Here we have calculated the bulk modulus and volume per atom for 13 crystals of space group I4/mmm, using r2SCAN as the method and the unnamed code as the program, and collected the results in a table. The values of mean atomic mass are not outcomes of the calculations but follow from the formula of each crystal.

\begin{tabular}{lrrr}
\hline
crystal & bulk modulus (GPa) & mean atomic mass (u) & volume per atom (Å³) \\
\hline
Be12Pt & 137 & 23.3 & 8.401 \\
Si & 89 & 28.1 & 21.281 \\
VSi2 & 186 & 35.7 & 12.550 \\
CoSi2 & 189 & 38.4 & 11.710 \\
V7Co & 207 & 51.9 & 12.694 \\
V7Cu & 191 & 52.5 & 13.044 \\
YAg2B2C & 138 & 56.4 & 13.732 \\
Al6CuPt2 & 128 & 68.4 & 16.701 \\
Ge & 65 & 72.6 & 24.196 \\
Rb5Ca2As3 & 21 & 73.2 & 36.194 \\
In3Sn & 44 & 115.8 & 26.600 \\
LiPt8 & 242 & 174.2 & 14.821 \\
Au8Sn & 135 & 188.3 & 18.127 \\
\hline
\end{tabular}

Reading down the column, we find that the bulk modulus is highest for LiPt8, at 242 GPa, and lowest for Rb5Ca2As3, at 21 GPa. As a rule of thumb for this table, a higher bulk modulus mostly comes with a smaller volume per atom, even if not every pair of crystals follows it. We should not expect the rule to hold for every pair. For LiPt8 and Be12Pt, the bulk modulus values are 242 GPa and 137 GPa, so LiPt8 has the higher one, but the volume per atom values are 14.821 Å³ and 8.401 Å³, and the volume per atom of LiPt8 is larger. Among the crystals listed, 3 contain vanadium. Their bulk modulus averages 195 GPa, compared with 119 GPa for the others.